## Fermi velocity and elastic constant C12 computed for crystals with the zinc-blende structure

Calculations with r2SCAN in the unnamed code give the Fermi velocity and elastic constant C12 of the 7 crystals with the zinc-blende structure shown in the table.

```
crystal  mean Fermi velocity (×10⁵ m/s)  C12 (GPa)
TaC                                7.60        181
InGe                               7.10         47
CuTe                               6.32         60
NbC                                5.95        171
CuSe                               5.36         74
CuS                                5.02         87
CuO                                2.87        155
```

No clear trend connects the Fermi velocity with the elastic constant C12 for these crystals.